The table below lists the ionisation energy, band gap and electron affinity of 10 films with (10-11) faces, as calculated with HSE06 in VASP 6.6.1. All structures had first been relaxed with PBEsol, and the calculations were then done on them.

| crystal | crystal structure | film | ionisation energy (eV) | band gap (eV) | electron affinity (eV) |
|---|---|---|---|---|---|
| Sc2O3(10-11) | R-3c | 8.8 Å | 6.60 | 5.0 | 1.57 |
| Mg3P2(10-11) | P-3m1 | 12.5 Å | 6.02 | 2.1 | 3.89 |
| Ge(10-11) | P6_3/mmc | 7.7 Å, H-capped | 4.89 | 1.7 | 3.21 |
| Ag6TeO6(10-11) | R-3 | 10.0 Å | 6.30 | 1.2 | 5.12 |
| Si6SeO11(10-11) | – | 14 Å, Se at the surface | 6.82 | 2.5 | 4.31 |
| Si6SO11(10-11) | – | 14 Å, S at the surface | 7.25 | 2.4 | 4.86 |
| TiZnO3(10-11) | R-3 | 8.4 Å | 7.80 | 4.4 | 3.35 |
| Na3Sb(10-11) | P6_3/mmc | 8.3 Å | 3.09 | 0.8 | 2.27 |
| SiO2(10-11) | – | 14 Å, O at the surface | 8.10 | 3.9 | 4.17 |
| TiO2(10-11) | P3_221 | 3.9 Å | 8.52 | 4.3 | 4.25 |

There is a tendency for band gap and ionisation energy to go together: a larger band gap generally comes with a higher ionisation energy. The tendency has exceptions. One is Sc2O3(10-11), which has a larger band gap than SiO2(10-11) (5.0 eV against 3.9 eV) but an ionisation energy of 6.60 eV, lower than the 8.10 eV of SiO2(10-11). The 7 crystals that contain oxygen have a mean ionisation energy of 7.34 eV, the others one of 4.67 eV.